Below are work function and density of states near the Fermi level of 13 films with (100) faces. All values come from LDA calculations in GPAW. The calculations use structures relaxed with PBE.

```
crystal        crystal structure                    film  work function (eV)  DOS within 0.2 eV of the Fermi level (states/eV per atom)
PdIr4(100)                  C2/m                   4.0 Å                 5.6                                                       1.85
AuPd(100)                 P4/nmm                   8.6 Å                 5.4                                                       1.00
TaIrSi2(100)              Pmn2_1                   8.3 Å                 5.0                                                       0.57
TiPtSi2(100)              Pmn2_1                   4.0 Å                 4.9                                                       0.64
PdPtSiGe(100)             Pmn2_1                   5.4 Å                 4.9                                                       0.45
Pd2SiGe(100)              Pmn2_1                   5.2 Å                 4.8                                                       0.37
NiGe(100)                   Pnma                   5.4 Å                 4.7                                                       0.69
HfPtGe2(100)              Pmn2_1                   7.7 Å                 4.7                                                       0.68
Al2SnSb3(100)                  –  9 Å, Al at the surface                 4.6                                                       0.57
Al4CuIr(100)                I422                   9.1 Å                 4.4                                                       0.38
ZrTiSi2(100)              Pmn2_1                   3.7 Å                 4.3                                                       0.77
Nb5V3Cr2(100)                  –  8 Å, Cr at the surface                 3.9                                                       1.20
Cs2ZrAsP(100)               Immm                  10.4 Å                 3.1                                                       0.84
```

Across these crystals, the work function gives no clear indication of the density of states near the Fermi level. The highest density of states near the Fermi level is found for PdIr4(100) and the lowest density of states near the Fermi level for Pd2SiGe(100), at 1.85 states/eV per atom and 0.37 states/eV per atom.